We ran PBE calculations in CP2K for 13 crystals of space group P2_1/c. The table shows the resulting minimum direct gap and mean nearest-neighbour distance. Not all of these crystals may be possible to make. Some are known only from calculations.

| crystal | minimum direct gap (eV) | mean nearest-neighbour distance (Å) |
|---|---|---|
| Rb2BaSrBr6 | 4.345 | 3.197 |
| Rb2SrSnBr6 | 1.736 | 3.119 |
| IrAs2 | 0.948 | 2.472 |
| IrP2 | 1.538 | 2.271 |
| La2YScO6 | 4.475 | 2.198 |
| CaLa2SnO6 | 3.896 | 2.192 |
| CaLa2ZrO6 | 4.576 | 2.190 |
| CaLa2HfO6 | 4.924 | 2.168 |
| CaLa2TiO6 | 3.324 | 2.104 |
| Sr2ZnWO6 | 3.352 | 2.075 |
| SrSiN2 | 3.060 | 1.964 |
| GeSnN2 | 1.584 | 1.950 |
| TiO2 | 2.358 | 1.913 |

The largest mean nearest-neighbour distance is found for Rb2BaSrBr6 (3.197 Å), the smallest mean nearest-neighbour distance for TiO2 (1.913 Å). We see no clear link between the mean nearest-neighbour distance and the minimum direct gap here.